Crystals that contain indium: Young's modulus and elastic constant C12

The table below holds calculated values of Young's modulus and elastic constant C12 for 12 crystals that contain indium. All of them come from PET-OMat-S runs in UPET 0.3.1.

| crystal | structure | Young's modulus (GPa) | C12 (GPa) |
|---|---|---|---|
| Al6InN7 | R-3m | 404.9 | 158.1 |
| AlIn2N3 | P-3m1 | 262.7 | 125.8 |
| Hf3InN4 | Pm-3m | 295.0 | 114.3 |
| ZrMnInAu | P4mm | 54.4 | 99.9 |
| ZrInCoAu | P4mm | 51.6 | 72.9 |
| In4NiPd | P4/mmm | 70.4 | 55.4 |
| InAuP2 | P-4m2 | 51.9 | 45.7 |
| Al4In4Sb5As3 | P3m1 | 58.0 | 33.3 |
| LiLa2ZnIn2 | P-6m2 | 41.7 | 29.0 |
| In2AgAsSe2 | I-4m2 | 46.0 | 23.4 |
| LiInTe2 | I-42d | 23.4 | 17.7 |
| Al2GaInSb4 | P-4m2 | 61.2 | 17.0 |

Of all entries, Al6InN7 reaches the highest Young's modulus (404.9 GPa), while LiInTe2 stays at the lowest (23.4 GPa). Crystals with a higher Young's modulus mostly have a higher elastic constant C12 as well. Compare Al2GaInSb4 with ZrInCoAu: Al2GaInSb4 has the higher Young's modulus (61.2 GPa versus 51.6 GPa) but the lower elastic constant C12 (17.0 GPa versus 72.9 GPa). Of the crystals, 3 contain nitrogen. Their mean Young's modulus is 320.9 GPa, compared with 51.0 GPa for the rest.